**Computed longitudinal speed of sound, elastic constant C12, transverse speed of sound and elastic constant C13 of crystals of two elements**

Here we have 18 crystals of two elements. Their longitudinal speed of sound, elastic constant C12, transverse speed of sound and elastic constant C13 were computed with PET-MAD-S 1.6, using UPET.

```json
[
  {"crystal": "NbO2", "structure": "rutile", "longitudinal speed of sound (km/s)": 7.032, "C12 (GPa)": 260, "transverse speed of sound (km/s)": 2.9, "C13 (GPa)": 171},
  {"crystal": "TaSi", "structure": "I4_1md", "longitudinal speed of sound (km/s)": 5.383, "C12 (GPa)": 165, "transverse speed of sound (km/s)": 3.1, "C13 (GPa)": 104},
  {"crystal": "ReW7", "structure": "P-4m2", "longitudinal speed of sound (km/s)": 4.689, "C12 (GPa)": 136, "transverse speed of sound (km/s)": 2.6, "C13 (GPa)": 121},
  {"crystal": "InPd2", "structure": "P6_3/mmc", "longitudinal speed of sound (km/s)": 3.984, "C12 (GPa)": 134, "transverse speed of sound (km/s)": 1.7, "C13 (GPa)": 71},
  {"crystal": "TaAs", "structure": "P-62m", "longitudinal speed of sound (km/s)": 3.973, "C12 (GPa)": 121, "transverse speed of sound (km/s)": 1.7, "C13 (GPa)": 101},
  {"crystal": "NbAu3", "structure": "P4/mmm", "longitudinal speed of sound (km/s)": 3.424, "C12 (GPa)": 115, "transverse speed of sound (km/s)": 1.6, "C13 (GPa)": 106},
  {"crystal": "ZnPt", "structure": "P4/mmm", "longitudinal speed of sound (km/s)": 4.170, "C12 (GPa)": 103, "transverse speed of sound (km/s)": 2.1, "C13 (GPa)": 162},
  {"crystal": "Zn2Au3", "structure": "R-3m", "longitudinal speed of sound (km/s)": 2.947, "C12 (GPa)": 99, "transverse speed of sound (km/s)": 1.1, "C13 (GPa)": 86},
  {"crystal": "Si3C", "structure": "P-4m2", "longitudinal speed of sound (km/s)": 9.154, "C12 (GPa)": 68, "transverse speed of sound (km/s)": 5.3, "C13 (GPa)": 99},
  {"crystal": "AlAs", "structure": "NiAs type", "longitudinal speed of sound (km/s)": 5.251, "C12 (GPa)": 64, "transverse speed of sound (km/s)": 2.5, "C13 (GPa)": 58},
  {"crystal": "Hf2Zn", "structure": "I4/mmm", "longitudinal speed of sound (km/s)": 3.694, "C12 (GPa)": 52, "transverse speed of sound (km/s)": 1.9, "C13 (GPa)": 102},
  {"crystal": "AlAs", "structure": "wurtzite", "longitudinal speed of sound (km/s)": 5.758, "C12 (GPa)": 47, "transverse speed of sound (km/s)": 3.3, "C13 (GPa)": 31},
  {"crystal": "Ti4Al3", "structure": "P6/mmm", "longitudinal speed of sound (km/s)": 7.414, "C12 (GPa)": 45, "transverse speed of sound (km/s)": 4.6, "C13 (GPa)": 58},
  {"crystal": "WSe3", "structure": "P6/mmm", "longitudinal speed of sound (km/s)": 4.315, "C12 (GPa)": 42, "transverse speed of sound (km/s)": 2.1, "C13 (GPa)": 24},
  {"crystal": "Sn3P4", "structure": "P6_3/m", "longitudinal speed of sound (km/s)": 4.327, "C12 (GPa)": 38, "transverse speed of sound (km/s)": 2.2, "C13 (GPa)": 30},
  {"crystal": "SiSn5", "structure": "P-3m1", "longitudinal speed of sound (km/s)": 3.724, "C12 (GPa)": 29, "transverse speed of sound (km/s)": 2.0, "C13 (GPa)": 25},
  {"crystal": "HfB2", "structure": "P6/mmm", "longitudinal speed of sound (km/s)": 6.419, "C12 (GPa)": 3, "transverse speed of sound (km/s)": 4.3, "C13 (GPa)": 93},
  {"crystal": "TeO3", "structure": "R-3c", "longitudinal speed of sound (km/s)": 6.394, "C12 (GPa)": -13, "transverse speed of sound (km/s)": 4.2, "C13 (GPa)": 90}
]
```

If you compare crystals two at a time, the one with the higher elastic constant C13 mostly also has the higher elastic constant C12. Look at Hf2Zn and InPd2 to see that the rule is not strict: Hf2Zn has a higher elastic constant C13 (102 GPa against 71 GPa), but a lower elastic constant C12 (52 GPa against 134 GPa). Among the crystals that contain aluminium, 3 in number, the mean elastic constant C13 is 49 GPa. For the other crystals it is 92 GPa.